Results of a calculation of change in volume per atom, distance to the site's neighbours and maximum gap near the Fermi level for aluminium-doped crystals that contain tin

We calculated the change in volume per atom, distance to the site's neighbours and maximum gap near the Fermi level of 12 aluminium-doped crystals that contain tin with PBE as implemented in VASP, and the table that follows reports the values obtained.

| crystal | crystal structure | defect | change in volume (%) | mean distance to neighbours (Å) | max. gap near the Fermi level (eV) |
|---|---|---|---|---|---|
| HfNiSn | half-Heusler | Al-doped, cell of 24 atoms | -0.8 | 2.598 | 0.4 |
| SnPb2S3 | P2_1/m | Al-doped, cell of 24 atoms | -2.2 | 2.509 | 0.2 |
| Sn2SeS3 | Ima2 | Al-doped, cell of 24 atoms | -2.7 | 2.489 | 0.6 |
| Cu2ZnSnS4 | I-4 | Al-doped, cell of 32 atoms | -1.9 | 2.296 | 0.6 |
| Zn2SiSnO6 | R3 | Al-doped, cell of 40 atoms | 0.1 | 2.003 | 2.0 |
| ZnSnO3 | C2/m | Al-doped, cell of 30 atoms | -2.9 | 1.989 | 0.9 |
| Si4SnC5 | P3m1 | Al-doped, cell of 40 atoms | -2.0 | 1.980 | 1.0 |
| SnO2 | P4_2/mnm | Al-doped, cell of 24 atoms | -2.9 | 1.968 | 1.0 |
| ZnCdSn2O6 | R3 | Al-doped, cell of 40 atoms | -1.0 | 1.948 | 1.0 |
| CaSiSnO5 | C2/c | Al-doped, cell of 32 atoms | -2.5 | 1.932 | 3.2 |
| Mg2SiSnN4 | C2 | Al-doped, cell of 32 atoms | -2.0 | 1.915 | 2.2 |
| Si2SnO6 | C2 | Al-doped, cell of 36 atoms | -0.1 | 1.758 | 3.2 |

Although the distance to the site's neighbours is almost identical for Al-doped ZnCdSn2O6 (1.948 Å) and Al-doped CaSiSnO5 (1.932 Å), their maximum gap near the Fermi level differs markedly, at 1.0 eV against 3.2 eV. A general tendency emerges from the data, in that a smaller maximum gap near the Fermi level is usually found in crystals with a larger distance to the site's neighbours. An exception to the trend appears when Al-doped Zn2SiSnO6 is compared with Al-doped Si4SnC5. The distance to the site's neighbours of Al-doped Zn2SiSnO6, 2.003 Å, is larger than that of Al-doped Si4SnC5, 1.980 Å, and still its maximum gap near the Fermi level is larger, 2.0 eV against 1.0 eV. For the 5 crystals that contain silicon, the mean maximum gap near the Fermi level is 2.3 eV, and for all other crystals in the table it is 0.7 eV.